Effective hole mass and mean nearest-neighbour distance across crystals with the cubic perovskite structure

Here we have 8 crystals with the cubic perovskite structure, and for each one the effective hole mass and mean nearest-neighbour distance were calculated with r2SCAN, using VASP 6.6.1.

| crystal | hole mass (mₑ) | mean nearest-neighbour distance (Å) |
|---|---|---|
| RbGeI3 | 0.043 | 3.21 |
| SrTiO3 | 1.150 | 2.12 |
| LuYO3 | 0.859 | 2.26 |
| KGeI3 | 0.046 | 3.20 |
| BaLiH3 | 0.393 | 2.16 |
| YBO3 | 0.725 | 1.87 |
| TlGeI3 | 0.029 | 3.15 |
| CaTiO3 | 1.152 | 2.09 |

If you sort by effective hole mass, the mean nearest-neighbour distances tend to drop as you go, so a larger effective hole mass mostly goes with a smaller mean nearest-neighbour distance. An exception is SrTiO3: its effective hole mass is larger than that of YBO3 (1.150 mₑ against 0.725 mₑ), yet its mean nearest-neighbour distance is larger (2.12 Å against 1.87 Å). RbGeI3 comes out with the largest mean nearest-neighbour distance in the table, 3.21 Å, while YBO3 has the smallest, 1.87 Å.